Point defects in crystals that contain selenium: calculated gap between filled and empty levels and maximum shift of a host atom

Using VASP at the r2SCAN level, we have calculated the gap between filled and empty levels and maximum shift of a host atom of 11 point defects in crystals that contain selenium. The results are collected in the table below.

```
crystal	crystal structure	defect	gap between filled and empty levels (eV)	max. shift of a host atom (Å)
InAgSe2	I-42d	Ag-on-Se antisite, cell of 32 atoms	0.00	0.52
MgSe	rock salt	Cu interstitial, cell of 33 atoms	0.00	0.26
Cd2SeS	P3m1	Cd vacancy (next to 3 S and 1 Se), cell of 35 atoms	0.00	0.23
Ge7Te6Se	R3	Ge-on-Te antisite (site 2 of 2), cell of 28 atoms	0.00	0.31
Sn2Pb3Te4Se	R3m	Se-on-Sn antisite (site 2 of 2), cell of 30 atoms	0.33	0.23
CdCu2GeSe4	I-42m	Se vacancy, cell of 31 atoms	0.36	0.83
Pb4TeSe2S	C2/m	S vacancy, cell of 31 atoms	0.38	0.07
Pb2SeS	P4/mmm	Se-on-S antisite, cell of 32 atoms	0.53	0.05
Pb6SeS5	P2/m	Se-on-S antisite (site 3 of 3), cell of 24 atoms	0.64	0.05
Zn3CdSeS3	P3m1	Se vacancy, cell of 31 atoms	1.85	0.55
Zn3SeS2	C222_1	S vacancy (site 2 of 2), cell of 23 atoms	2.16	0.66
```

No clear relationship between the maximum shift of a host atom and the gap between filled and empty levels emerges from this table. The mean maximum shift of a host atom is 0.10 Å for the 4 crystals that contain lead and 0.48 Å for all others.